## Computed minimum direct gap, electron affinity and ionisation energy for films that contain arsenic

Calculations with PBE, performed in CP2K, provide the minimum direct gap, electron affinity and ionisation energy of the 13 films that contain arsenic shown below. Before these calculations, all structures had been relaxed using r2SCAN.

```
crystal,crystal structure,film,minimum direct gap (eV),electron affinity (eV),ionisation energy (eV)
Al4GaAs5(010),Cm,4.0 Å,2.114,3.7,5.675
Al3AsPN(11-20),P3m1,3.7 Å,1.657,4.0,5.663
Al2BAsP2(100),Imm2,7.3 Å,1.038,4.5,5.528
In2AsP(11-20),R3m,4.2 Å,1.801,3.6,5.341
Ga2InAs3(010),Cmc2_1,3.5 Å,1.792,3.6,5.237
AlGa2As3(100),Imm2,10.0 Å,1.304,4.2,5.040
Al3SbAs2(11-20),P3m1,8.3 Å,1.247,4.0,5.018
Ga4SbAsP2(11-20),R3m,8.1 Å,1.365,3.9,4.893
AlIn2SbAs2(11-20),P3m1,8.6 Å,1.053,3.9,4.848
LiMgAs(110),half-Heusler,11.0 Å,1.423,3.3,4.728
GaIn2Sb2As(11-20),P3m1,6.6 Å,0.574,4.4,4.702
Al3Ga3Sb2As4(010),Cm,18.8 Å,0.727,4.1,4.674
SrAgAs(11-20),P6_3/mmc,8.9 Å,0.226,3.4,3.659
```

Of the crystals listed, Al4GaAs5(010) has the largest minimum direct gap, at 2.114 eV, and SrAgAs(11-20) has the smallest, at 0.226 eV. A larger minimum direct gap tends to go with a higher ionisation energy, although the relation is not strict. The tendency does not hold for LiMgAs(110) and Al2BAsP2(100): LiMgAs(110) has the larger minimum direct gap of the two, 1.423 eV against 1.038 eV, but its ionisation energy, 4.728 eV, is lower than that of Al2BAsP2(100), 5.528 eV.